## Results for crystals that contain aluminium: c-axis lattice thermal conductivity at 300 K and mean nearest-neighbour distance

The table below contains 10 crystals that contain aluminium, together with their c-axis lattice thermal conductivity at 300 K and mean nearest-neighbour distance as calculated in UPET 0.3.1 with PET-OMAD-S.

```
crystal    structure  c-axis lattice thermal conductivity at 300 K (W/(m K))  mean nearest-neighbour distance (Å)
AlBP2           P3m1                                                    49.2                                2.081
AlIn2N3        I-4m2                                                    48.7                                2.038
Al2InN3        I-4m2                                                    47.5                                1.948
ScAl3N4         P3m1                                                    47.5                                1.915
AlBAs2          P3m1                                                    38.2                                2.186
Al2GaSb3       I-4m2                                                    29.0                                2.657
Al2InP3        I-4m2                                                    18.1                                2.401
Al2InAs3       I-4m2                                                    12.0                                2.493
Al2InSb3       I-4m2                                                     9.7                                2.694
Sc3AlInN5        R3m                                                     6.6                                2.196
```

Of all crystals listed, AlBP2 has the highest c-axis lattice thermal conductivity at 300 K (49.2 W/(m K)), while Sc3AlInN5 has the lowest (6.6 W/(m K)). As a general tendency, the c-axis lattice thermal conductivity at 300 K is lower where the mean nearest-neighbour distance is larger. The tendency does not hold for every pair. For Al2GaSb3, the mean nearest-neighbour distance is larger than for Sc3AlInN5 (2.657 Å and 2.196 Å), but the c-axis lattice thermal conductivity at 300 K is higher (29.0 W/(m K) and 6.6 W/(m K)).